All entries in the table come from r2SCAN calculations in VASP 6.6.1 and give the formation energy, effective hole mass and mean nearest-neighbour distance of 11 crystals of space group Pmm2.

\begin{tabular}{lrrr}
\hline
crystal & formation energy (eV/atom) & hole mass (mₑ) & mean nearest-neighbour distance (Å) \\
\hline
Sc2NbPb4BiO12 & -2.16 & 0.721 & 2.08 \\
AlIn5P6 & -0.43 & 0.230 & 2.49 \\
MgCdHg2Se4 & -0.67 & 0.174 & 2.62 \\
Cd8Te6SeS & -0.60 & 0.224 & 2.72 \\
SiGe2SnO8 & -2.06 & 1.389 & 1.85 \\
Sc6AlInN8 & -1.78 & 0.461 & 2.20 \\
TiSi2Ge4SnO16 & -2.25 & 1.395 & 1.84 \\
AlCuSeS & -0.85 & 0.552 & 2.31 \\
Zn8Te7Se & -0.59 & 0.271 & 2.60 \\
MgCdHg2Te4 & -0.49 & 0.158 & 2.82 \\
Ta2O5 & -3.07 & 1.812 & 1.94 \\
\hline
\end{tabular}

Values of formation energy range from -3.07 eV/atom for Ta2O5 to -0.43 eV/atom for AlIn5P6. In most cases, the higher the formation energy, the smaller the effective hole mass. Exceptions exist. One is AlIn5P6, whose formation energy of -0.43 eV/atom is higher than the -0.67 eV/atom of MgCdHg2Se4, while its effective hole mass of 0.230 mₑ is larger than the 0.174 mₑ of MgCdHg2Se4.